The mean nearest-neighbour distance and bulk modulus shown here for 10 crystals of the CsCl type were obtained by calculation, with PBEsol as the method and CP2K as the program.

| crystal | mean nearest-neighbour distance (Å) | bulk modulus (GPa) |
|---|---|---|
| ZnAu | 2.7100 | 147 |
| InPd | 2.8251 | 135 |
| InRh | 2.7764 | 173 |
| CuRu | 2.5338 | 247 |
| LiSc | 2.9987 | 37 |
| LiHg | 2.8308 | 40 |
| ZnCu | 2.5271 | 138 |
| MnPd | 2.6675 | 158 |
| ScAu | 2.9027 | 120 |
| MnHg | 2.8444 | 88 |

The largest mean nearest-neighbour distance in the table belongs to LiSc, at 2.9987 Å, and the smallest to ZnCu, at 2.5271 Å. There is an inverse tendency here: a larger mean nearest-neighbour distance usually comes with a lower bulk modulus.

One exception is InRh compared with ZnCu. Although the mean nearest-neighbour distance of InRh is larger, at 2.7764 Å against 2.5271 Å, its bulk modulus of 173 GPa is higher than the 138 GPa of ZnCu. ScAu and LiHg also fail to follow the pattern. The values 2.9027 Å and 2.8308 Å give ScAu the larger mean nearest-neighbour distance, but ScAu reaches a bulk modulus of 120 GPa, which is higher than the 40 GPa of LiHg.